Calculated density of states near the Fermi level and defect formation energy for point defects in crystals that contain aluminium

In the following table, 15 point defects in crystals that contain aluminium are compared by their density of states near the Fermi level and defect formation energy. These values come from calculations with r2SCAN in VASP 6.6.1.

| crystal | crystal structure | defect | DOS within 0.4 eV of the Fermi level (states/eV per atom) | defect formation energy (eV) |
|---|---|---|---|---|
| Ti5AlSb2 | I4/mcm | Ti-on-Al antisite, cell of 32 atoms | 0.953 | 2.0 |
| Al | P6_3/mmc | Al vacancy (site 2 of 2), cell of 35 atoms | 0.383 | 0.8 |
| Al5Ni4Cu | P4/m | Ni vacancy, cell of 29 atoms | 0.340 | 1.1 |
| NbAlCuRu | Pmmm | Ru vacancy, cell of 31 atoms | 0.549 | 1.9 |
| Al3InC3 | P-6m2 | Al vacancy (4-fold site), cell of 27 atoms | 0.204 | 2.6 |
| Al3Cu | C2/m | Cu-on-Al antisite (next to 9 Al and 3 Cu), cell of 48 atoms | 0.326 | −0.3 |
| Ti4AlGeC2 | P-6m2 | Al-on-Ti antisite (site 1 of 2), cell of 32 atoms | 0.365 | 1.8 |
| ZrAl3 | I4/mmm | H interstitial, cell of 33 atoms | 0.245 | 0.4 |
| Zr3AlIn2 | P4/mmm | Al-on-Zr antisite (next to 8 In and 4 Zr), cell of 24 atoms | 0.556 | 0.7 |
| Al3Ga3PN5 | P3m1 | Al interstitial, cell of 37 atoms | 0.081 | 3.8 |
| La2MgZn3Al4 | P-4m2 | Mg-on-La antisite, cell of 30 atoms | 0.334 | 3.0 |
| Al3GaIn2As6 | C2/m | Al vacancy (site 2 of 2), cell of 35 atoms | 0.212 | 0.9 |
| Zr2Al3Au | R-3m | Au vacancy, cell of 47 atoms | 0.724 | 3.1 |
| AlCu | C2/m | Cu vacancy (site 2 of 3), cell of 29 atoms | 0.199 | 0.6 |
| AlInB2P4 | R3m | Al vacancy, cell of 31 atoms | 0.202 | 3.2 |

Comparing the defect formation energy with the density of states near the Fermi level does not show a clear pattern in this table. Looking at the density of states near the Fermi level, the two ends of the range are the Ti-on-Al antisite in Ti5AlSb2 with 0.953 states/eV per atom and the Al interstitial in Al3Ga3PN5 with 0.081 states/eV per atom.

The defects are neutral, and their energies are given for atoms exchanged with the pure elements.